## Films with (101) faces: calculated mean nearest-neighbour distance, surface energy, density of states near the Fermi level and work function

The values in the table were obtained from PBEsol calculations in VASP and cover the mean nearest-neighbour distance, surface energy, density of states near the Fermi level and work function of 10 films with (101) faces.

| crystal | crystal structure | film | mean nearest-neighbour distance (Å) | surface energy (J/m²) | DOS within 0.2 eV of the Fermi level (states/eV per atom) | work function (eV) |
|---|---|---|---|---|---|---|
| BaIr2P2(101) | I4/mmm | 7.5 Å | 2.470 | 1.00 | 0.261 | 3.951 |
| SrCu2As2(101) | I4/mmm | 11.6 Å | 2.544 | 0.77 | 0.373 | 4.665 |
| Al3Cu2(101) | I4/mmm | 10.9 Å | 2.532 | 1.34 | 0.404 | 4.329 |
| RuSn2(101) | I4/mcm | 8.5 Å | 2.686 | 1.13 | 0.683 | 4.498 |
| SrCo2As2(101) | I4/mmm | 11.1 Å | 2.421 | 1.09 | 0.722 | 4.306 |
| PdPb2(101) | I4/mcm | 6.7 Å | 2.794 | 0.67 | 0.764 | 4.017 |
| LaCo2P2(101) | I4/mmm | 3.5 Å | 2.288 | 1.57 | 0.919 | 4.526 |
| Ta2Be(101) | I4/mcm | 5.7 Å | 2.435 | 3.12 | 1.145 | 4.215 |
| Zr2Ni(101) | I4/mcm | 10.0 Å | 2.608 | 1.96 | 1.156 | 3.613 |
| Ta2Co(101) | I4/mcm | 5.7 Å | 2.492 | 3.10 | 1.262 | 4.312 |

A higher surface energy tended to go with a higher density of states near the Fermi level in this set. Al3Cu2(101) did not follow this tendency. Its surface energy was higher than that of PdPb2(101) (1.34 J/m² against 0.67 J/m²), yet its density of states near the Fermi level was lower, at 0.404 states/eV per atom against 0.764 states/eV per atom. The density of states near the Fermi level ranged from 0.261 states/eV per atom for BaIr2P2(101) to 1.262 states/eV per atom for Ta2Co(101), so these two crystals had the lowest and the highest density of states near the Fermi level in the set.